The table below lists the change in volume per atom, density of states near the Fermi level and distance to the site's neighbours of 13 point defects in crystals that contain silicon. All values were calculated with r2SCAN in the unnamed code.

```
crystal      crystal structure                                                              defect  change in volume (%)  DOS within 0.4 eV of the Fermi level (states/eV per atom)  mean distance to neighbours (Å)
CoNi4Si10                 Immm                                          Ag-doped, cell of 30 atoms                   4.0                                                      0.233                             2.51
NbSiC2                    P3m1                                          As-doped, cell of 36 atoms                   2.8                                                      0.348                             2.45
Si4GeC3                   Amm2                                          Sb-doped, cell of 32 atoms                   1.2                                                      0.088                             2.42
YIr2Si2                 I4/mmm                                          Ge-doped, cell of 25 atoms                   0.7                                                      0.294                             2.47
Ti3WSi3Ge                   Pm                                                            8.33% Al                   0.4                                                      0.525                             2.79
Si3Ge2C                     Cm                                                             8.33% B                   0.3                                                      0.081                             2.08
Ni3PtSi4                    Pm                                          Co-doped, cell of 32 atoms                  −0.3                                                      0.268                             2.47
Co3PdSi3Ge                  R3                                          Zn-doped, cell of 32 atoms                  −0.3                                                      0.309                             2.63
ThTc2Si2                I4/mmm  Y-doped, +1.6% biaxial strain in the (001) plane, cell of 25 atoms                  −0.3                                                      0.824                             3.29
Pt2Si3Sn2C3               P3m1                                           N-doped, cell of 40 atoms                  −0.4                                                      0.201                             1.77
NiPt3Si4                P2_1/m                                                            6.25% Cu                  −0.6                                                      0.230                             2.59
Pt2Si                   I4/mmm                                          Mn-doped, cell of 24 atoms                  −1.7                                                      0.266                             2.64
NbSi2                   P6_422                                                            11.1% Cr                  −2.0                                                      0.317                             2.63
```

The largest distance to the site's neighbours in the table belongs to Y-doped ThTc2Si2 (3.29 Å), and the smallest to N-doped Pt2Si3Sn2C3 (1.77 Å). Across most of the table, the crystals with a larger distance to the site's neighbours are also the ones with a higher density of states near the Fermi level. One exception is Mn-doped Pt2Si compared with As-doped NbSiC2: its distance to the site's neighbours is larger, 2.64 Å against 2.45 Å, but its density of states near the Fermi level of 0.266 states/eV per atom is lower than the 0.348 states/eV per atom of As-doped NbSiC2. The 4 crystals that contain carbon have a mean distance to the site's neighbours of 2.18 Å, against 2.67 Å for the rest.